# A table of crystals that contain tungsten and their volume per atom and density

This table collects 11 crystals that contain tungsten together with their volume per atom and density. The values come from calculations with PBEsol, run in VASP 6.6.1.

| crystal | structure | volume per atom (Å³) | density (g/cm³) |
|---|---|---|---|
| W3Mo | R-3m | 15.64 | 17.2 |
| HfW3O8 | Pmmm | 11.41 | 10.4 |
| HfWN2 | P-6 | 11.41 | 14.2 |
| Cd3WN4 | Pmn2_1 | 15.17 | 7.9 |
| PtWTe4 | P-3m1 | 25.02 | 9.8 |
| TiCuRuW | P4mm | 13.97 | 11.8 |
| HfW2CN2 | P-3m1 | 10.50 | 15.5 |
| Li8WO6 | R-3 | 8.49 | 4.4 |
| Zr2Al12WMo | Pmmm | 15.93 | 5.1 |
| TiTa4WC6 | P3m1 | 10.68 | 13.3 |
| AlGaW4C2 | P-6m2 | 13.09 | 13.6 |

The volume per atom runs from 8.49 Å³ for Li8WO6 up to 25.02 Å³ for PtWTe4. If you compare the density with the volume per atom, no clear pattern shows up in this table. In g/cm³, the density is 1.6605 times the mean atomic mass in u divided by the volume per atom in Å³.

One caution: these calculations can't show whether every crystal here can be made. Some are only known on paper.